Calculated shear modulus and elastic constant C12 of crystals of two elements

The following table holds calculated shear modulus and elastic constant C12 for 15 crystals of two elements. The calculations used MACE-MPA-0 and were run in MACE.

```
crystal     structure  shear modulus (GPa)  C12 (GPa)
Li3Ga           Fm-3m                14.41       18.8
LiAg2           P-62m                22.47       29.0
MgAg        CsCl type                23.39       51.2
LuIn3      Cu3Au type                28.79       41.0
Si2Sn           I-4m2                29.60       41.4
Zn3Pt           P-6m2                35.11       61.6
Si2Ge           I-4m2                44.72       29.4
SnO2            Fd-3m                46.28       51.0
Pt2Si    antifluorite                48.40      162.4
FeCu         I4_1/amd                55.49      131.3
MnFe2           P-3m1                83.42       48.6
B6Sb             R-3m                86.06      159.7
NbS            I4_1md                87.80      251.3
Co5Ru3           P3m1               116.66      147.9
AlRu        CsCl type               120.59      107.8
```

No crystal here exceeds NbS in elastic constant C12, and none falls below Li3Ga. As a tendency, the shear modulus is higher in those crystals whose elastic constant C12 is higher. The tendency does not hold for MgAg and Si2Ge. Although MgAg has a higher elastic constant C12 (51.2 GPa, compared with 29.4 GPa), its shear modulus is lower: 23.39 GPa against 44.72 GPa.